## Calculated longitudinal speed of sound, bulk modulus and elastic constant C44 of elemental crystals

The table below listed the longitudinal speed of sound, bulk modulus and elastic constant C44 of 10 elemental crystals, all calculated with PET-OMAD-S in UPET.

<table>
<tr><th>crystal</th><th>structure</th><th>longitudinal speed of sound (km/s)</th><th>bulk modulus (GPa)</th><th>C44 (GPa)</th></tr>
<tr><td>Te</td><td>P3_221</td><td>3.2</td><td>32.5</td><td>46.55</td></tr>
<tr><td>Pb</td><td>fcc</td><td>2.1</td><td>38.9</td><td>12.57</td></tr>
<tr><td>Sn</td><td>R-3</td><td>3.2</td><td>39.4</td><td>20.04</td></tr>
<tr><td>Sn</td><td>P6/mmm</td><td>3.5</td><td>55.1</td><td>17.76</td></tr>
<tr><td>Ge</td><td>R-3</td><td>4.3</td><td>58.4</td><td>41.13</td></tr>
<tr><td>Ge</td><td>diamond</td><td>4.7</td><td>64.2</td><td>49.06</td></tr>
<tr><td>P</td><td>R-3m</td><td>7.1</td><td>70.9</td><td>93.81</td></tr>
<tr><td>Si</td><td>Pm-3m</td><td>7.2</td><td>99.3</td><td>17.18</td></tr>
<tr><td>Mo</td><td>bcc</td><td>6.1</td><td>258.5</td><td>75.31</td></tr>
<tr><td>Ir</td><td>fcc</td><td>5.7</td><td>385.7</td><td>293.37</td></tr>
</table>

- Reading down the column, we found the highest bulk modulus for Ir (385.7 GPa) and the lowest bulk modulus for Te (32.5 GPa).
- On the whole, the longitudinal speed of sound was higher where the bulk modulus was higher.
- Comparing Ir with P gave a counterexample. The bulk modulus of Ir, 385.7 GPa, was higher than that of P, 70.9 GPa, whereas its longitudinal speed of sound, 5.7 km/s, was lower than the 7.1 km/s found for P.